Listed here are 18 crystals that contain cobalt together with their degree of spin polarisation near the Fermi level and mean nearest-neighbour distance. The values come from r2SCAN calculations run in VASP.

```
crystal,degree of spin polarisation (%),mean nearest-neighbour distance (Å)
CoF3 (ReO3 type),96.2,1.90
CoWPb2O6 (Fm-3m),100.0,2.12
CoNi2Ir3Si3 (P3m1),21.0,2.32
AlCo (P2_13),32.4,2.36
AlCoCu (half-Heusler),67.0,2.40
MnAlCo2 (Heusler),30.8,2.45
TiCoGe (P-62m),10.9,2.45
CoNi3 (P6_3/mmc),80.0,2.46
Al3Co4 (I4/mmm),47.5,2.46
Co6NiIr (P-6m2),58.2,2.47
HfCo2 (cubic Laves),0.0,2.54
Co2ReGe (Heusler),73.7,2.54
Al4CoPtRh2 (P4/mmm),34.2,2.54
CoCuAgIr (P3m1),44.0,2.61
TiAl3Co3W (R-3m),32.0,2.62
CoCu2Ag2 (R3m),39.5,2.63
CoPd (P4/mmm),66.8,2.65
TaCo (WC type),26.2,2.65
```

Knowing the degree of spin polarisation near the Fermi level of a crystal here says little about its mean nearest-neighbour distance.